I ran LDA calculations in VASP 6.6.1 for 9 point defects in crystals that contain oxygen, and the table gives the resulting maximum atomic spin moment and outward shift of the neighbours.

| crystal | crystal structure | defect | max. spin moment of an atom (μB) | mean outward shift of neighbours (Å) |
|---|---|---|---|---|
| TaAlSi2O8 | I-4m2 | Si vacancy (site 2 of 2), cell of 23 atoms | 0.82 | −0.291 |
| GeSnO4 | Cmmm | Sn vacancy, cell of 23 atoms | 0.60 | 0.035 |
| Cd2SnO4 | spinel | Sn vacancy, cell of 27 atoms | 0.59 | 0.258 |
| GaInO3 | R3c | In vacancy, cell of 39 atoms | 0.34 | 0.139 |
| LaYO3 | P2_1/m | La vacancy, cell of 29 atoms | 0.33 | 0.235 |
| ScAlO3 | R-3 | Sc vacancy, cell of 39 atoms | 0.33 | 0.132 |
| AgTcO4 | I4_1/a | Ag vacancy, cell of 23 atoms | 0.19 | 0.062 |
| MgZnSn2O6 | R3 | Zn vacancy, cell of 39 atoms | 0.17 | 0.117 |
| NaIO4 | I4_1/a | Na vacancy, cell of 23 atoms | 0.08 | 0.021 |

The smallest maximum atomic spin moment belonged to the Na vacancy in NaIO4 (0.08 μB) and the largest maximum atomic spin moment to the Si vacancy in TaAlSi2O8 (0.82 μB). In this table the outward shift of the neighbours and the maximum atomic spin moment showed no clear relation.